For 9 crystals that contain cadmium, Poisson's ratio, Debye temperature and maximum atomic spin moment as calculated with PBE using the unnamed plane-wave code.

| crystal | structure | Poisson's ratio | elastic Debye temperature (K) | max. spin moment of an atom (μB) |
|---|---|---|---|---|
| V2MnCdO7 | C2 | 0.39 | 307 | 3.90 |
| MnCdTe2 | I-42d | 0.35 | 160 | 4.29 |
| MnCdTe2 | R3m | 0.35 | 161 | 4.32 |
| Cr2CdS4 | spinel | 0.33 | 343 | 2.72 |
| Cr3AlCd2S8 | R-3m | 0.32 | 355 | 2.71 |
| CrAlCdS4 | Imma | 0.32 | 366 | 2.69 |
| CrAl3Cd2S8 | R-3m | 0.31 | 375 | 2.68 |
| MnCdTe2 | P4/mmm | 0.29 | 210 | 4.42 |
| Eu3CdO4 | Pm-3m | 0.28 | 321 | 6.54 |

Maximum atomic spin moment ranges from 2.68 μB for CrAl3Cd2S8 to 6.54 μB for Eu3CdO4. On the whole, the larger the maximum atomic spin moment, the lower the Debye temperature. An exception is Eu3CdO4: its maximum atomic spin moment is larger than that of MnCdTe2 (I-42d) (6.54 μB against 4.29 μB), yet its Debye temperature is higher (321 K against 160 K).